For 10 oxygen vacancies, the defect formation energy and density of states near the Fermi level were computed at the PBEsol level with VASP. The results are collected in the table.

```
crystal    crystal structure                                               defect  defect formation energy (eV)  DOS within 0.4 eV of the Fermi level (states/eV per atom)
MgNi4O5                 R-3m            O vacancy (site 2 of 3), cell of 39 atoms                         1.896                                                       0.69
Ag5Pb2O6               P-31m                          O vacancy, cell of 25 atoms                         1.987                                                       0.19
NaNiO2                  C2/m                          O vacancy, cell of 35 atoms                         2.325                                                       0.32
AlInCuO4                 R3m  O vacancy (next to 1 Cu and 3 In), cell of 27 atoms                         3.440                                                       0.31
MgFe4GeO8              F-43m  O vacancy (next to 3 Fe and 1 Mg), cell of 27 atoms                         3.440                                                       0.50
MnInO3              P6_3/mmc            O vacancy (3-fold site), cell of 29 atoms                         3.891                                                       0.20
Hf2CO                   R-3m                          O vacancy, cell of 27 atoms                         4.699                                                       0.29
Sr2NbRuO6               I4/m            O vacancy (6-fold site), cell of 29 atoms                         4.979                                                       0.32
NbO                    Pm-3m                          O vacancy, cell of 23 atoms                         6.141                                                       0.41
Sr2TiNbO6              Fm-3m                          O vacancy, cell of 29 atoms                         6.384                                                       0.30
```

The values in the table give no indication of a clear link between the density of states near the Fermi level and the defect formation energy. Among the crystals listed, the O vacancy in MgNi4O5 has the highest density of states near the Fermi level, at 0.69 states/eV per atom, and the O vacancy in Ag5Pb2O6 the lowest, at 0.19 states/eV per atom.